Values of minimum direct gaps for crystals that contain chlorine

Calculations with G0W0@PBE in ABINIT 10.8.3 gave minimum direct gaps for 8 crystals that contain chlorine. The table collects the results. The crystal structures had been relaxed beforehand with PBE. No calculation enters the mean atomic mass. It is fixed by the composition.

| crystal | structure | mean atomic mass (u) | minimum direct gap (eV) |
|---|---|---|---|
| CsPbCl3 | cubic perovskite | 89.29 | 3.529 |
| CsRbICl | P4mm | 95.18 | 6.279 |
| LaClO | P4/nmm | 63.45 | 6.589 |
| CsCl | CsCl type | 84.18 | 7.482 |
| RbCl | rock salt | 60.46 | 7.730 |
| KNaCl2 | P-3m1 | 33.25 | 7.810 |
| KCl | CsCl type | 37.27 | 7.848 |
| K2NaCl3 | P-3m1 | 34.59 | 7.858 |

At 7.858 eV, K2NaCl3 has the largest minimum direct gap in the table. At the other end stands CsPbCl3, with 3.529 eV. Crystals with a higher mean atomic mass mostly have a smaller minimum direct gap. The rule has exceptions.

One exception is CsRbICl. Its mean atomic mass of 95.18 u exceeds the 89.29 u of CsPbCl3. Its minimum direct gap, 6.279 eV, is nevertheless larger than the 3.529 eV of CsPbCl3. Split the table by whether the crystals contain caesium. The 3 that do have a mean minimum direct gap of 5.763 eV. The others have a mean of 7.567 eV.